Calculated band gap and mean nearest-neighbour distance for sheets that contain indium

This table records the calculated band gap and mean nearest-neighbour distance for 16 sheets that contain indium. All calculations were done with PBE+D3(BJ) in GPAW.

| crystal | form | band gap (eV) | mean nearest-neighbour distance (Å) |
|---|---|---|---|
| YInCl2 | turned 180°, Cl over In | 0.00 | 2.74 |
| ZnIn2S4 | single layer | 0.00 | 2.42 |
| InPN2 | turned 180°, N over a hollow | 0.00 | 1.81 |
| VInSe4 | single layer | 0.00 | 2.54 |
| InP | 2 layers | 0.00 | 2.68 |
| GaIn2S4 | single layer | 0.00 | 2.46 |
| TaInSe2S2 | single layer | 0.29 | 2.52 |
| AlInO3 | single layer | 0.76 | 1.98 |
| GaInTe2 | parallel, Te over Ga | 0.84 | 2.69 |
| In2TeSe | parallel, Se over Te | 0.86 | 2.75 |
| InBi2SbS6 | 2 layers | 1.00 | 2.57 |
| GaInTeSe | turned 180°, Se over a hollow | 1.00 | 2.64 |
| Ga2In4TeSe5 | single layer | 1.14 | 2.60 |
| In6Se5S | single layer | 1.67 | 2.63 |
| AlGaIn2Se4 | single layer | 1.79 | 2.52 |
| GaIn3S4 | single layer | 1.89 | 2.46 |

The values did not reveal any clear link between the band gap and the mean nearest-neighbour distance. Splitting the table gave a mean band gap of 1.11 eV for the 6 crystals that contain gallium and of 0.46 eV for the rest.